Using the unnamed code with PBEsol, the maximum atomic spin moment and distance to the site's neighbours of 6 point defects in crystals that contain antimony were calculated, and they are listed in the following table.

```
crystal	crystal structure	defect	max. spin moment of an atom (μB)	mean distance to neighbours (Å)
BSbO4	I4_1/amd	25% Mo	0.52	2.06
FeSb2	I4/mcm	Zn-doped, cell of 24 atoms	1.75	2.85
K2TaSbO6	P4/mmm	8.33% N	0.53	2.03
GdSb	rock salt	Bi-doped, cell of 32 atoms	6.95	3.12
InSb	zinc blende	25% Gd	7.00	2.98
ScBiSb2Se6	–	Mn-doped, sheet, cell of 40 atoms	3.52	2.61
```

Among these crystals, the distance to the site's neighbours is largest for Bi-doped GdSb (3.12 Å) and smallest for K2TaSbO6 with 8.33% N (2.03 Å). Crystals with a larger maximum atomic spin moment mostly have a larger distance to the site's neighbours as well. K2TaSbO6 with 8.33% N and BSbO4 with 25% Mo break the pattern. The maximum atomic spin moment is 0.53 μB for K2TaSbO6 with 8.33% N and 0.52 μB for BSbO4 with 25% Mo, yet the distance to the site's neighbours of K2TaSbO6 with 8.33% N, 2.03 Å, is smaller than the 2.06 Å of BSbO4 with 25% Mo.